The table below lists the density and formation energy I have calculated so far for 18 crystals of space group Fd-3m, using PET-OMat-S in UPET. The mean atomic mass in the table is not a calculated result. It follows directly from the formula of each crystal.

| crystal | density (g/cm³) | mean atomic mass (u) | formation energy (eV/atom) |
|---|---|---|---|
| ScAl | 3.043 | 36 | −0.062 |
| TiS2 | 3.135 | 37 | −1.271 |
| Si2C | 3.340 | 23 | 0.678 |
| MnS2 | 3.587 | 40 | −0.582 |
| Zn3S4 | 4.056 | 46 | −0.316 |
| NaSb | 4.257 | 72 | −0.122 |
| NaIn | 4.356 | 69 | −0.143 |
| Ti2C | 4.441 | 36 | −0.667 |
| KOs2S6 | 4.574 | 68 | −0.112 |
| ZnAl | 4.636 | 46 | 0.149 |
| MgZnSe2 | 5.085 | 62 | −0.797 |
| Sn2SeS | 5.487 | 87 | −0.428 |
| MnTe2 | 6.302 | 103 | −0.239 |
| Sn3N4 | 7.174 | 59 | 0.153 |
| Nb2CN | 7.765 | 53 | −0.780 |
| CoCu | 9.000 | 61 | 0.135 |
| ZrHfC2 | 9.533 | 73 | −0.959 |
| Hf2CN | 13.122 | 96 | −1.473 |

As far as I can see, the density tends to follow the mean atomic mass: where the mean atomic mass is higher, the density is usually higher too. The trend fails for NaSb and Nb2CN. NaSb leads in mean atomic mass, 72 u to 53 u, and yet its density of 4.257 g/cm³ is lower than the 7.765 g/cm³ of Nb2CN. NaSb is less dense than Nb2CN even though its atoms are heavier. The reason is that they take up more room: the volume per atom is 28.23 Å³ against 11.33 Å³. Since density is the mean atomic mass divided by the volume per atom, this accounts for the difference. I compared NaSb and ZrHfC2, whose mean atomic mass is almost the same at 72 u and 73 u. Their density, however, is clearly different, 4.257 g/cm³ for the first and 9.533 g/cm³ for the second.